### A table of maximum atomic spin moment and change in volume per atom for point defects in crystals that contain oxygen

What follows is a table of 16 point defects in crystals that contain oxygen with their maximum atomic spin moment and change in volume per atom, each value calculated with PBEsol in VASP.

```
crystal	crystal structure	defect	max. spin moment of an atom (μB)	change in volume (%)
Mg3CdO4	P-4m2	Cu-doped, cell of 32 atoms	0.576	-0.517
InFe3O6	R3	Mn-doped, cell of 40 atoms	3.676	-0.244
Mg3Zn4O7	Cm	7.14% N	0.403	0.489
LuYTa2O8	C2	12.5% F	0.403	0.997
Y2Ge2O7	C2/m	Ca-doped, cell of 33 atoms	0.195	1.036
BaHf2PbO6	Pmm2	8.33% N	0.441	1.043
AlBO3	R-3c	Mn-doped, cell of 40 atoms	3.634	1.414
Y3AlO6	R3	Zn-doped, cell of 40 atoms	0.112	1.608
CdTiO3	R-3	16.7% N	0.471	1.609
MgO	rock salt	3.7% Au	0.486	1.989
Ba2NbFeO6	P4/mmm	16.7% F	3.493	2.086
HfTiNi2O6	R3	Au-doped, cell of 40 atoms	1.521	2.246
Zr3HfO8	P-4m2	12.5% N	0.510	2.526
SnSiO4	P2_1	Bi-doped, cell of 24 atoms	0.173	3.314
Li2CoNiO4	Imma	Cd-doped, cell of 32 atoms	0.579	5.262
SiO2	P3_221	16.7% Sb	0.218	5.917
```

Between the change in volume per atom and the maximum atomic spin moment I can see no clear relation in this table.